For 6 crystals of space group I4/mcm, the minimum optical phonon frequency, band gap and lattice parameter c were calculated with PBE using SIESTA 5.4.2. The results are collected in the following table.

| crystal | min. optical phonon at Γ (cm⁻¹) | band gap (eV) | c (Å) |
|---|---|---|---|
| LiInTe2 | -112.71 | 0.3 | 7.18 |
| NaInTe2 | 56.29 | 0.5 | 7.28 |
| RbInTe2 | 49.46 | 1.0 | 7.53 |
| AgAs2 | -37.97 | 0.0 | 5.60 |
| KInTe2 | 45.73 | 0.9 | 7.44 |
| CoSn2 | 91.91 | 0.0 | 5.48 |

No clear relation between the lattice parameter c and the minimum optical phonon frequency is apparent in this table. The minimum optical phonon frequency is not monotonic in the series LiInTe2 -112.71 cm⁻¹, NaInTe2 56.29 cm⁻¹, KInTe2 45.73 cm⁻¹, RbInTe2 49.46 cm⁻¹, in which one element descends through its group. CoSn2 shows the highest minimum optical phonon frequency, 91.91 cm⁻¹, whereas LiInTe2 shows the lowest, -112.71 cm⁻¹. Any negative frequency in the phonon table corresponds to an imaginary frequency and signals that the structure, as currently arranged, is not stable.